The table covers 10 single layers. Each row gives the energy above the bulk and band gap as calculated with LDA in SIESTA.

```
crystal     energy above the bulk (J/m²)  band gap (eV)
TaSe2                                0.5           0.00
HfSe2                                0.3           0.43
WSeS                                 0.3           1.89
PbI2                                 0.2           2.56
GaIn2S4                              0.3           0.00
Hf3SnSe8                             0.3           0.00
TiPtTe2Se2                           0.4           0.00
TaNbO4                               0.3           0.00
MgI2                                 0.1           3.55
In2Te5                               0.3           1.08
```

The band gap and the energy above the bulk tend to move in opposite directions in this table.